# Comparison of effective electron mass, minimum direct gap and effective hole mass across crystals of three elements

This page collects the effective electron mass, minimum direct gap and effective hole mass of 15 crystals of three elements, as calculated with WC in Quantum ESPRESSO. Before these calculations, all structures had been relaxed using PBEsol. The column for mean atomic mass is derived from the formula alone and is not a calculated result.

```
crystal	mean atomic mass (u)	electron mass (mₑ)	minimum direct gap (eV)	hole mass (mₑ)
MgCdTe2 (P3m1)	98.0	0.11	1.270	0.3
CaZn2As2 (P-3m1)	64.1	0.20	0.398	0.1
InAlSb2 (R3m)	96.3	0.03	0.335	0.1
ScInO3 (R3m)	41.6	0.29	2.199	0.7
MgZn5S6 (P3m1)	45.3	0.17	2.092	0.5
Si4SnC5 (R3m)	29.1	0.36	2.405	0.6
Tl3IBr2 (P-6m2)	150.0	0.22	1.589	0.3
Ga2AsP (P-4m2)	61.3	0.06	0.987	0.1
MgZnSe2 (R3m)	61.9	0.13	1.526	0.3
LiInO2 (I4_1/amd)	38.4	0.29	2.501	1.1
ScGaN2 (R-3m)	35.7	0.49	2.839	0.6
BaClF (P4/nmm)	63.9	0.54	5.221	1.5
Hf2Pb3O7 (I4/mmm)	90.9	0.38	2.014	0.5
RuSbS (P2_1/c)	85.0	0.63	1.088	0.6
LaScO3 (P3m1)	46.4	1.00	3.781	2.0
```

The effective electron mass and the effective hole mass go roughly together in this table, in that a larger effective electron mass usually comes with a larger effective hole mass. Comparing CaZn2As2 and MgCdTe2 shows an exception. The effective electron mass is larger for CaZn2As2 (0.20 mₑ) than for MgCdTe2 (0.11 mₑ). The effective hole mass, however, is smaller for CaZn2As2 (0.1 mₑ) than for MgCdTe2 (0.3 mₑ). Likewise, ScGaN2 and LiInO2 do not follow the trend. The effective electron mass of ScGaN2 is larger, at 0.49 mₑ against 0.29 mₑ for LiInO2, yet the effective hole mass of ScGaN2, 0.6 mₑ, is smaller than that of LiInO2, 1.1 mₑ. Of the crystals in the table, 3 contain scandium. Their mean effective electron mass is 0.59 mₑ, while that of the others is 0.26 mₑ.